Listed below are 7 films with (10-11) faces that contain oxygen together with their mean nearest-neighbour distance, ionisation energy and minimum direct gap. All values were obtained from PBE calculations performed in the unnamed code.

```
crystal            crystal structure                    film  mean nearest-neighbour distance (Å)  ionisation energy (eV)  minimum direct gap (eV)
Na2Nb2SeO5(10-11)                  –  9 Å, Se at the surface                                2.043                    6.22                    2.529
Li2Nb2SO5(10-11)                   –   9 Å, S at the surface                                1.951                    6.98                    2.557
TiO2(10-11)                   P3_121                   3.9 Å                                1.878                    7.42                    2.640
Na2Nb2SO5(10-11)                   –   9 Å, S at the surface                                2.026                    6.37                    2.891
LiNbO3(10-11)                    R-3                  13.0 Å                                1.903                    7.40                    3.731
Al2O3(10-11)                    R-3c                   7.9 Å                                1.782                    7.32                    3.754
NaNbO3(10-11)                    R-3                   4.5 Å                                1.939                    6.47                    3.948
```

Values of the ionisation energy lie between 6.22 eV, for Na2Nb2SeO5(10-11), and 7.42 eV, for TiO2(10-11). A higher ionisation energy goes, for most of the crystals, with a smaller mean nearest-neighbour distance.

One case that departs from this is Li2Nb2SO5(10-11), whose ionisation energy of 6.98 eV exceeds the 6.47 eV of NaNbO3(10-11), while its mean nearest-neighbour distance of 1.951 Å is larger than the 1.939 Å of NaNbO3(10-11). The 3 crystals that contain sodium have a mean ionisation energy of 6.35 eV, compared with 7.28 eV for the others.